# Calculated static permittivity, formation energy, electronic permittivity and elastic constant C12 of crystals that contain sodium

The table lists the static permittivity, formation energy, electronic permittivity and elastic constant C12 of 9 crystals that contain sodium, calculated with r2SCAN in the unnamed code.

```
crystal       structure  static relative permittivity  formation energy (eV/atom)  electronic relative permittivity  C12 (GPa)
NaTaO3              R3c                          90.6                     -2.8937                              4.61      75.86
NaNbO3              R3c                          39.3                     -2.7419                              4.77      78.74
NaLiNb2O6            R3                          33.8                     -2.7456                              4.77     111.61
Na3NbSe4          I-43m                          14.0                     -1.1519                              5.60      13.33
NaLiTe           P4/nmm                          10.0                     -1.1746                              4.63       5.31
K2Na3Cl5         I4/mmm                           8.1                     -2.1175                              2.33      20.22
RbNaSe     half-Heusler                           7.7                     -1.1508                              3.37      11.61
Na3CuI4           P-43m                           4.6                     -1.1913                              3.02      14.44
Na3CuBr4          P-43m                           4.3                     -1.4339                              2.69      18.89
```

There is a general trend in the table. When the elastic constant C12 is higher, the formation energy is in most cases lower. Not every pair follows the tendency. NaNbO3 has the higher elastic constant C12 (78.74 GPa, compared with 75.86 GPa for NaTaO3), yet its formation energy is higher (-2.7419 eV/atom, compared with -2.8937 eV/atom). Among the crystals, 3 contain oxygen. Their mean elastic constant C12 is 88.74 GPa, while the other crystals have a mean of 13.97 GPa.